Calculated maximum gap near the Fermi level and maximum atomic spin moment (method PBE+D3, code CP2K) are tabulated for 10 point defects in crystals that contain silicon. Geometries were taken from a prior relaxation with PBE.

| crystal | crystal structure | defect | max. gap near the Fermi level (eV) | max. spin moment of an atom (μB) |
|---|---|---|---|---|
| SiO2 | P3_221 | N-doped, cell of 27 atoms | 4.28 | 0.910 |
| SiGe2PbO8 | C2 | 6.25% N | 1.66 | 1.000 |
| Zn2SiO4 | I-42d | Si vacancy, cell of 27 atoms | 1.58 | 0.863 |
| Si3Ge3N8 | Pm | 6.25% C | 1.76 | 0.849 |
| Ge2SiN4 | I-42d | O-doped, cell of 28 atoms | 1.07 | 0.623 |
| BaSi6N8 | Imm2 | C-doped, cell of 30 atoms | 1.85 | 0.779 |
| Si5GeN8 | I-4 | N vacancy (next to 1 Ge and 2 Si), cell of 27 atoms | 1.15 | 0.414 |
| Si4SnC5 | P3m1 | C vacancy (site 3 of 5), cell of 29 atoms | 1.38 | 0.000 |
| Si3GeO8 | C2 | Si vacancy (site 2 of 2), cell of 23 atoms | 2.79 | 0.976 |
| Si3N4 | P31c | Sb-doped, cell of 28 atoms | 1.48 | 0.503 |

Across the table, maximum gap near the Fermi level and maximum atomic spin moment largely rise together. N-doped SiO2 has a larger maximum gap near the Fermi level than SiGe2PbO8 with 6.25% N, 4.28 eV against 1.66 eV, but a smaller maximum atomic spin moment, 0.910 μB against 1.000 μB. This runs against the trend. C-doped BaSi6N8 versus the Si vacancy in Zn2SiO4 is a further counterexample: the maximum gap near the Fermi level is larger for C-doped BaSi6N8 (1.85 eV against 1.58 eV), whereas the maximum atomic spin moment is smaller for C-doped BaSi6N8 (0.779 μB against 0.863 μB). In the table, O-doped Ge2SiN4 has the smallest maximum gap near the Fermi level, 1.07 eV, and N-doped SiO2 the largest, 4.28 eV.